The table lists the band gap and formation energy of 11 crystals that contain sodium, calculated with r2SCAN+SOC in the unnamed code.

```
crystal      structure  band gap (eV)  formation energy (eV/atom)
NaSrP            P-62m            1.8                      -0.991
BaNa3Sr2P3        Amm2            1.6                      -0.984
Ba2Na3SrP3        Amm2            1.5                      -0.982
NaGaSnS4           I-4            2.9                      -0.857
Na7Ag2P3          C2/m            0.6                      -0.264
Na2CdPb          F-43m            0.0                      -0.246
Na2MgHg       P6_3/mmc            0.0                      -0.156
Na2CdGe          F-43m            0.0                      -0.143
Na4Ag5P3           P-1            0.6                      -0.103
Na2Ag7P3          C2/m            0.9                       0.037
Th3Na       Cu3Au type            0.0                       0.405
```

The mean band gap is 1.6 eV for the 3 crystals that contain strontium and 0.6 eV for the others. Crystals with a higher formation energy tend to have a smaller band gap, though not without exception. The tendency does not hold for Na2Ag7P3 and Na2CdPb. Although Na2Ag7P3 has a higher formation energy (0.037 eV/atom, compared with -0.246 eV/atom), its band gap is larger: 0.9 eV against 0.0 eV.